The distance to the site's neighbours and substitution energy of point defects in crystals that contain aluminium

Using MACE-MPA-0 as implemented in MACE, the distance to the site's neighbours and substitution energy were computed for 7 point defects in crystals that contain aluminium. The table summarizes these values.

```
crystal,crystal structure,defect,mean distance to neighbours (Å),substitution energy (eV)
HfAl3,I4/mmm,"Ta-doped, cell of 40 atoms",2.849,0.624
MnAlCo2,Heusler,"Ir-doped, cell of 32 atoms",2.545,-0.364
YScAlInN4,Cm,"O-doped, cell of 32 atoms",2.411,-3.240
GaAlN2,P3m1,"Pb-doped, cell of 32 atoms",2.177,4.011
Al3BAs4,P3m1,"O-doped, cell of 32 atoms",2.084,-2.515
ScAl2GaN4,Pm,"C-doped, +3% biaxial strain in the (010) plane, cell of 32 atoms",2.048,3.046
AlGaAg2O4,P-3m1,"Si-doped, cell of 32 atoms",1.839,-1.801
```

No clear connection between the substitution energy and the distance to the site's neighbours can be seen among these crystals.

Defect energies here refer to neutral defects and to atoms exchanged with the pure elements.